For 6 films that contain tungsten, the mean nearest-neighbour distance and work function were calculated with r2SCAN using VASP, and the results are collected in the table.

| crystal | crystal structure | film | mean nearest-neighbour distance (Å) | work function (eV) |
|---|---|---|---|---|
| TaWN2(11-20) | P-6m2 | 4.3 Å | 2.10 | 4.0 |
| Ti2NbWO8(001) | Immm | 10.2 Å | 1.92 | 4.1 |
| WMoN2(11-20) | P-6m2 | 4.3 Å | 2.08 | 4.3 |
| TaW2Mo2(100) | C2/m | 12.9 Å | 2.66 | 4.3 |
| NiW(110) | P4/mmm | 9.3 Å | 2.55 | 4.4 |
| NbW4(110) | I4/mmm | 9.0 Å | 2.68 | 4.7 |

On the whole, the work function was larger where the mean nearest-neighbour distance was larger, although the tendency was not strict. Comparing TaWN2(11-20) with Ti2NbWO8(001) went against the tendency: the mean nearest-neighbour distance of TaWN2(11-20) was larger (2.10 Å against 1.92 Å), yet its work function was smaller (4.0 eV against 4.1 eV). Of the crystals in the table, NbW4(110) had the largest mean nearest-neighbour distance, at 2.68 Å, and Ti2NbWO8(001) the smallest mean nearest-neighbour distance, at 1.92 Å.